Table of minimum direct gap and effective hole mass: crystals that contain oxygen

For 19 crystals that contain oxygen, minimum direct gap and effective hole mass were calculated with r2SCAN+rVV10, using VASP. The table gives the results. All crystals were relaxed with PBEsol first.

\begin{tabular}{lrr}
\hline
crystal & minimum direct gap (eV) & hole mass (mₑ) \\
\hline
LuVO4 (I4\_1/amd) & 3.3 & 4.21 \\
NaReO4 (I4\_1/a) & 3.8 & 3.05 \\
LuAsO4 (I4\_1/amd) & 4.4 & 2.62 \\
Ti2SiGeN4O2 (P1) & 2.9 & 1.82 \\
Pb2SeSO6 (Pm) & 3.4 & 1.81 \\
Mg2TiGeO6 (R3) & 3.8 & 1.59 \\
GaInO3 (P6\_3/mmc) & 2.4 & 1.59 \\
Ba3SrTa2O9 (P-3m1) & 4.0 & 1.56 \\
LuGa2BiO6 (P-3m1) & 2.7 & 1.54 \\
LuTaO4 (I4\_1/amd) & 4.9 & 1.48 \\
GeSn3O8 (Immm) & 1.7 & 1.39 \\
LuNbO4 (I4\_1/amd) & 4.5 & 1.39 \\
IClO (R-3) & 1.7 & 1.16 \\
ZnGeO2 (Pmc2\_1) & 2.4 & 1.01 \\
ZnIn2GeO6 (I4/m) & 0.5 & 0.96 \\
SrLaInO4 (I4mm) & 4.1 & 0.72 \\
LuScAl2O6 (P4/mmm) & 3.0 & 0.70 \\
HfSO (P2\_13) & 4.0 & 0.61 \\
PbZrO3 (P4mm) & 3.0 & 0.58 \\
\hline
\end{tabular}

The effective hole mass ranges from 0.58 mₑ for PbZrO3 to 4.21 mₑ for LuVO4. Across these crystals, minimum direct gap does not follow effective hole mass in any clear way. No steady trend in effective hole mass appears down the group: LuVO4 4.21 mₑ, LuNbO4 1.39 mₑ, LuTaO4 1.48 mₑ.